**Films that contain lead, with calculated electron affinity, ionisation energy and minimum direct gap**

Listed below are 10 films that contain lead. For each, the electron affinity, ionisation energy and minimum direct gap were calculated with LDA, using Quantum ESPRESSO 7.5. A prior relaxation with PBEsol provided the structures for these calculations.

```
crystal,crystal structure,film,electron affinity (eV),ionisation energy (eV),minimum direct gap (eV)
PbF2(111),fluorite,3.4 Å,3.59,7.080,4.3
ZnPbS2(010),Cm,3.7 Å,3.32,5.762,2.4
RuPbO4(100),P-42_1m,4.7 Å,5.47,5.706,0.3
BaSn2PbS4(010),–,"12 Å, Pb at the surface",3.50,5.188,1.7
CdPbTe2(11-20),R-3m,8.8 Å,4.49,4.934,1.0
Pb2TeS(11-20),R-3m,8.7 Å,3.92,4.913,1.1
PbTe(001),–,"10 Å, Pb at the surface",4.05,4.747,0.7
PbS(001),rock salt,11.8 Å,3.54,4.670,1.1
Pb3TeSeS(110),I4mm,9.3 Å,4.04,4.661,0.6
Sn2PbTe3(001),–,"10 Å, Sn at the surface",4.25,4.548,0.3
```

Among the crystals, 5 contain tellurium. Their mean minimum direct gap is 0.7 eV, against 2.0 eV for the rest. The minimum direct gap and the electron affinity tend to move in opposite directions. Where the minimum direct gap is larger, the electron affinity is mostly smaller. PbF2(111) and BaSn2PbS4(010) form an exception. The minimum direct gap of PbF2(111) is 4.3 eV, against 1.7 eV for BaSn2PbS4(010). The electron affinity of PbF2(111) is 3.59 eV, which is larger than the 3.50 eV of BaSn2PbS4(010).